Minimum direct gap and energy above the bulk of sheets that contain tin

The minimum direct gap and energy above the bulk of 10 sheets that contain tin were calculated with rev-vdW-DF2. The program was VASP. The results are in the table.

| crystal | form | minimum direct gap (eV) | energy above the bulk (J/m²) |
|---|---|---|---|
| CdSnCl4 | 2 layers | 3.3 | 0.20 |
| SnAsSe3 | 2 layers | 0.6 | 0.25 |
| ZrSnS4 | 2 layers | 0.7 | 0.30 |
| SnSeS | 5 layers | 0.6 | 0.31 |
| SnF4 | single layer | 4.1 | 0.35 |
| SnBiSbSe4 | 2 layers | 0.3 | 0.35 |
| W2SnSe2S4 | 2 layers | 0.4 | 0.38 |
| SnSb2Te2Se2 | single layer | 0.5 | 0.41 |
| SnPbTe2 | 2 layers | 0.7 | 0.46 |
| SnPbNF | single layer | 0.9 | 0.65 |

Is the energy above the bulk related to the minimum direct gap here? The table shows no clear link. The energy above the bulk ranges from 0.20 J/m² for CdSnCl4 to 0.65 J/m² for SnPbNF.